Maximum atomic spin moment and density of states near the Fermi level of point defects in crystals that contain cobalt

The table below lists the maximum atomic spin moment and density of states near the Fermi level of 11 point defects in crystals that contain cobalt, all calculated with LDA in GPAW. We take the structures as relaxed with PBEsol and do not relax them again.

```
crystal      crystal structure                                       defect  max. spin moment of an atom (μB)  DOS within 0.4 eV of the Fermi level (states/eV per atom)
TiAlCo4                  F-43m                   Pb-doped, cell of 24 atoms                              0.00                                                       1.35
TaNbCo6                  Fm-3m                 Ta vacancy, cell of 31 atoms                              0.40                                                       1.35
Mn2Co21B6                Fm-3m            Mn interstitial, cell of 30 atoms                              2.15                                                       1.14
Co2Pd                    P-6m2                                       25% Au                              1.87                                                       1.09
FeCo                 CsCl type                   Rh-doped, cell of 32 atoms                              2.59                                                       1.01
Fe5Co3                   Im-3m  Fe vacancy (next to 8 Fe), cell of 31 atoms                              2.61                                                       0.89
CoSi                 CsCl type                                     12.5% Pt                              0.23                                                       0.81
Ti3Co3SiGe2              P-62m                                     16.7% Ru                              0.09                                                       0.78
Al2Co                CdI2 type                                       25% Ga                              0.33                                                       0.68
Co3S4                    Fd-3m                                     16.7% Al                              0.52                                                       0.65
MnCo2Sn                Heusler                                       25% Ga                              3.08                                                       0.56
```

In these crystals, the maximum atomic spin moment does not follow the density of states near the Fermi level in any clear way.